# How crystals of space group R3 that contain tin compare: band gap and volume per atom

Below are calculated band gap and volume per atom for 8 crystals of space group R3 that contain tin. The calculations used PBE and ran in VASP 6.6.1. Unlike the other values, the mean atomic mass is fixed by the formula alone.

```
crystal     band gap (eV)  volume per atom (Å³)  mean atomic mass (u)
NiAuSn2             0.000                  20.5                   123
CoAuSn2             0.000                  20.2                   123
Ta3Nb3HgSn          0.000                  18.7                   143
BaSc2SnO6           2.895                  13.8                    44
SrSc2SnO6           3.090                  13.3                    39
CaSc2SnO6           3.432                  12.8                    34
ScCuSn2O6           0.000                  12.5                    44
MgZnGeSnO6          2.179                  11.0                    38
```

The band gap drops steadily in the series CaSc2SnO6 3.432 eV, SrSc2SnO6 3.090 eV, BaSc2SnO6 2.895 eV. Each step replaces one element with the next one down the same group. As a rule, the mean atomic mass goes down as the band gap goes up. It is a tendency, not a law. BaSc2SnO6 and MgZnGeSnO6 go against the trend. The band gap is 2.895 eV for BaSc2SnO6 and 2.179 eV for MgZnGeSnO6. But the mean atomic mass is 44 u for BaSc2SnO6 and 38 u for MgZnGeSnO6, so it is higher for BaSc2SnO6. Group the crystals by whether they contain oxygen. The 5 that do have a mean band gap of 2.319 eV. The others have 0.000 eV. With PBE, calculated band gaps usually come out below the measured ones.